## Calculated formation energy and elastic constant C11 for crystals that contain nitrogen

We calculated the formation energy and elastic constant C11 of 6 crystals that contain nitrogen with r2SCAN, using VASP 6.6.1, and the results are collected in the table.

| crystal | formation energy (eV/atom) | C11 (GPa) |
|---|---|---|
| MgGeN2 (R3m) | −0.54 | 284.9 |
| Sc4InN5 (I4/m) | −1.74 | 381.4 |
| YScN2 (P4/mmm) | −2.04 | 376.4 |
| InBSbN (P3m1) | 0.07 | 179.4 |
| CdGeN2 (R-3m) | 0.67 | 99.5 |
| SnNF (half-Heusler) | −0.87 | 401.8 |

The formation energy spans from −2.04 eV/atom for YScN2 up to 0.67 eV/atom for CdGeN2. On the whole, crystals with a higher formation energy have a lower elastic constant C11, though there are exceptions. The tendency does not always hold. For SnNF the formation energy is −0.87 eV/atom, for YScN2 it is −2.04 eV/atom. The elastic constant C11 of SnNF is 401.8 GPa, which is higher than the 376.4 GPa of YScN2.